## Point defects in crystals that contain gallium: maximum gap near the Fermi level and maximum atomic spin moment

Below are 10 point defects in crystals that contain gallium. For each one the table gives the maximum gap near the Fermi level and maximum atomic spin moment, as calculated with WC in SIESTA. The geometries come from an earlier relaxation with PBEsol.

```
crystal    crystal structure                                      defect  max. gap near the Fermi level (eV)  max. spin moment of an atom (μB)
Al3GaO6                   R3  Al vacancy (site 2 of 3), cell of 39 atoms                               4.366                             0.418
GaAlN2                  P3m1            H interstitial, cell of 37 atoms                               2.462                             0.213
Ga2O3                   R-3c                Ga vacancy, cell of 39 atoms                               2.454                             0.433
AlGa2InO6                 R3  Ga vacancy (site 2 of 2), cell of 39 atoms                               2.438                             0.411
LuGaO3                    Cm  Lu vacancy (6-fold site), cell of 29 atoms                               2.296                             0.464
GaF3                    R-3c            F interstitial, cell of 33 atoms                               1.919                             0.667
AlGaAg2S4                I-4          Ag-on-S antisite, cell of 32 atoms                               1.105                             0.195
GaTe                       –  Ga-on-Te antisite, sheet, cell of 36 atoms                               0.866                             0.223
GaSe                       –  Se-on-Ga antisite, sheet, cell of 36 atoms                               0.842                             0.366
GaN                 wurtzite            N interstitial, cell of 37 atoms                               0.386                             0.547
```

No clear pattern connects maximum atomic spin moment with maximum gap near the Fermi level across the table. The table spans maximum atomic spin moment values from 0.195 μB for the Ag-on-S antisite in AlGaAg2S4 up to 0.667 μB for the F interstitial in GaF3.